Formation energy and volume per atom of crystals that contain nickel

For 13 crystals that contain nickel, the table gives formation energy and volume per atom. The values come from PBE calculations run in VASP. Unlike the other columns, the mean atomic mass needs no calculation beyond the formula.

| crystal | structure | mean atomic mass (u) | formation energy (eV/atom) | volume per atom (Å³) |
|---|---|---|---|---|
| CoNi2WSi8 | P2/m | 48.7 | -0.185 | 14.1 |
| Fe3Ni3AsP2 | Pm | 53.4 | -0.389 | 11.5 |
| Al2NiRh | P3m1 | 53.9 | -0.274 | 13.9 |
| Zr2Ni4Si4Ge | Ibam | 54.7 | -0.524 | 14.0 |
| Ni2PBr | R3m | 57.1 | -0.051 | 18.4 |
| Hf2CoNi3Si4 | C222 | 70.4 | -0.751 | 13.6 |
| Er4Ni13C4 | Cmmm | 70.5 | -0.359 | 12.7 |
| Ni6Mo6C | Fd-3m | 72.3 | -0.102 | 12.4 |
| Ni3Sb | Cu3Au type | 74.5 | -0.139 | 13.0 |
| AlNi3Bi | P-6m2 | 82.4 | -0.003 | 15.6 |
| DyNi4Sn | P6/mmm | 86.0 | -0.363 | 15.4 |
| MnCoNiPt | Pmmm | 91.9 | -0.154 | 12.7 |
| NiPdSn2 | P2_1/m | 100.6 | -0.349 | 18.7 |

No clear trend links formation energy to mean atomic mass in this set. Of all entries, AlNi3Bi has the highest formation energy (-0.003 eV/atom) and Hf2CoNi3Si4 the lowest (-0.751 eV/atom). Some of these crystals exist only on paper, and calculations like these cannot show which ones can be made.